Table of formation energy and mean nearest-neighbour distance for crystals of space group Pm

Calculated values (rVV10, the unnamed code) of the formation energy and mean nearest-neighbour distance for 11 crystals of space group Pm follow. Unlike the other columns, the mean atomic mass needs no calculation beyond the formula.

| crystal | formation energy (eV/atom) | mean nearest-neighbour distance (Å) | mean atomic mass (u) |
|---|---|---|---|
| W4Te7Se | −0.0241 | 2.7203 | 142 |
| WMo3Se12 | −0.0731 | 2.3686 | 89 |
| WMoTe4 | −0.0887 | 2.7852 | 132 |
| HgSnTeSe | −0.1941 | 2.9472 | 131 |
| Ge4Se3S | −0.3010 | 2.5678 | 70 |
| ZnSnTeSe | −0.3369 | 2.7823 | 98 |
| CdSnTeSe | −0.3640 | 2.9032 | 109 |
| Cd6Sn2Te3Se5 | −0.4040 | 2.9089 | 106 |
| Ge4TeSeSO | −0.4186 | 2.3736 | 68 |
| Mo3TeO12 | −1.6996 | 1.8120 | 38 |
| NbSO | −1.7729 | 2.2058 | 47 |

As a rule, a higher mean atomic mass goes with a larger mean nearest-neighbour distance, though not in every case. W4Te7Se and Cd6Sn2Te3Se5 do not fit. The mean atomic mass is higher for W4Te7Se (142 u against 106 u), while the mean nearest-neighbour distance of W4Te7Se is smaller (2.7203 Å against 2.9089 Å).